Calculations with PBEsol, run in VASP, supplied the mean nearest-neighbour distance and minimum direct gap of the 9 crystals of space group R-3m collected in the table below.

| crystal | mean nearest-neighbour distance (Å) | minimum direct gap (eV) |
|---|---|---|
| YGaN2 | 2.25 | 1.919 |
| Y3AlN4 | 2.32 | 1.065 |
| NaBiTe2 | 3.15 | 1.298 |
| TiSn3S8 | 2.50 | 0.470 |
| InAg7O4 | 2.09 | 0.685 |
| NaAlO2 | 2.04 | 4.912 |
| YbPbTe2 | 3.15 | 1.296 |
| RbBiS2 | 2.95 | 1.681 |
| Ba2IN | 3.01 | 0.993 |

Knowing the minimum direct gap of a crystal here says little about its mean nearest-neighbour distance, as the two do not follow each other in any clear way. Of all the crystals listed, NaAlO2 has the largest minimum direct gap, namely 4.912 eV, and TiSn3S8 the smallest, namely 0.470 eV.